### Computed change in volume per atom, density of states near the Fermi level and distance to the site's neighbours for point defects in crystals that contain copper

Here we look at 14 point defects in crystals that contain copper. For each one, the change in volume per atom, density of states near the Fermi level and distance to the site's neighbours were computed with PBEsol, using VASP 6.6.1, and the results are collected in the table.

```
crystal      crystal structure                      defect  change in volume (%)  DOS within 0.4 eV of the Fermi level (states/eV per atom)  mean distance to neighbours (Å)
LuCu2O4                 I4_1/a  Hg-doped, cell of 28 atoms                 3.402                                                        0.4                             2.23
Al4CoCu2Ir                P4mm                      25% Ge                 3.007                                                        0.4                             2.67
La2Al7Cu                  P4mm                      25% Ba                 2.051                                                        0.3                             3.46
Cu                         hcp  Au-doped, cell of 36 atoms                 1.615                                                        0.3                             2.59
NiCu3Ag2Sn2               Amm2                    12.5% Bi                 1.563                                                        0.4                             2.89
Al2Cu                   I4/mcm                    12.5% Pt                 1.446                                                        0.4                             2.57
BaCuP                 P6_3/mmc  Ge-doped, cell of 24 atoms                 1.422                                                        0.3                             2.46
Zr2Cu                   I4/mmm  Au-doped, cell of 27 atoms                 1.250                                                        0.7                             2.98
Al4CuPt                   I422  Ag-doped, cell of 24 atoms                 1.128                                                        0.4                             2.63
CuS                   P6_3/mmc  Se-doped, cell of 36 atoms                 1.120                                                        0.3                             2.33
Cu3AsS4                  P-43m  Se-doped, cell of 32 atoms                 1.065                                                        0.4                             2.39
Al3Cu5                    C2/m  Mn-doped, cell of 24 atoms                 0.697                                                        0.3                             2.62
Cu3SbSe4                 I-42m  Pd-doped, cell of 32 atoms                 0.626                                                        0.4                             2.44
Mg3Cu2As2Te             P4/mmm  Bi-doped, cell of 32 atoms                 0.554                                                        0.3                             2.82
```

The largest distance to the site's neighbours belongs to La2Al7Cu with 25% Ba (3.46 Å), the smallest to Hg-doped LuCu2O4 (2.23 Å). The distance to the site's neighbours and the change in volume per atom do not follow each other in any clear way across these crystals. Al4CoCu2Ir with 25% Ge and Ag-doped Al4CuPt have nearly the same distance to the site's neighbours, 2.67 Å and 2.63 Å, but clearly different change in volume per atom: 3.007 % against 1.128 %.